In this exercise we work with 6 crystals of space group P2, whose maximum zone-centre phonon frequency without LO shift, band gap and minimum optical phonon frequency were computed at the PBEsol level in VASP.

| crystal | max. phonon at Γ, no LO shift (cm⁻¹) | band gap (eV) | min. optical phonon at Γ (cm⁻¹) |
|---|---|---|---|
| InCu3O2 | 658 | 0.00 | −51.21 |
| GeSn3O8 | 730 | 1.24 | 142.72 |
| Ge3SnO8 | 768 | 1.62 | 160.37 |
| HfTi2GeO8 | 832 | 2.81 | 108.37 |
| LuYTa2O8 | 807 | 3.98 | 107.15 |
| ZrSiGeO6 | 1073 | 4.57 | −81.30 |

Next, set maximum zone-centre phonon frequency without LO shift against band gap. On the whole, the crystals with a higher maximum zone-centre phonon frequency without LO shift are those with a larger band gap. Compare HfTi2GeO8 with LuYTa2O8. With 832 cm⁻¹ against 807 cm⁻¹, HfTi2GeO8 has the higher maximum zone-centre phonon frequency without LO shift, and still its band gap is smaller: 2.81 eV against 3.98 eV. At the top of the range stands ZrSiGeO6, with a band gap of 4.57 eV. At the bottom stands InCu3O2, with 0.00 eV. Negative entries in the table of phonon frequencies should be read as imaginary frequencies. Their presence shows that the structure is not stable in the form given.